### Calculated ionisation energy, minimum direct gap and electron affinity of films with (100) faces

The following table contains the ionisation energy, minimum direct gap and electron affinity of 11 films with (100) faces. None of the values are measured. They were obtained from calculations with r2SCAN in GPAW 26.7.0.

| crystal | crystal structure | film | ionisation energy (eV) | minimum direct gap (eV) | electron affinity (eV) |
|---|---|---|---|---|---|
| BaClF(100) | P4/nmm | 4.4 Å | 7.491 | 6.4 | 1.19 |
| HfO2(100) | I4_1/amd | 4.0 Å | 7.410 | 5.1 | 2.58 |
| ZnCdTe2(100) | Pmn2_1 | 4.5 Å | 5.830 | 2.8 | 2.99 |
| BSbO4(100) | I-4 | 12.0 Å | 6.741 | 3.2 | 3.74 |
| AlIn2SbAs2(100) | Imm2 | 8.5 Å | 5.099 | 1.3 | 3.83 |
| In3Sb2As(100) | I-4m2 | 9.0 Å | 4.820 | 0.9 | 3.94 |
| ScIn2N3(100) | Cmc2_1 | 10.7 Å | 5.612 | 1.7 | 4.11 |
| HfSnO4(100) | P2_1/m | 11.3 Å | 7.202 | 2.8 | 4.50 |
| GaAlAs2(100) | Pmn2_1 | 6.0 Å | 5.492 | 0.6 | 4.86 |
| NaSbO3(100) | Pnma | 11.0 Å | 6.498 | 1.6 | 4.96 |
| SnO2(100) | Pbcn | 4.7 Å | 8.238 | 1.9 | 6.36 |

The minimum direct gap and the ionisation energy tend to rise together: most crystals with a larger minimum direct gap also have a higher ionisation energy. A case that does not fit is that of BSbO4(100) and SnO2(100). The minimum direct gap is 3.2 eV for BSbO4(100) and 1.9 eV for SnO2(100), and the ionisation energy is 6.741 eV and 8.238 eV, so the crystal with the larger minimum direct gap here has the lower ionisation energy. In this set, SnO2(100) stands at the top in ionisation energy, with 8.238 eV, and In3Sb2As(100) at the bottom, with 4.820 eV.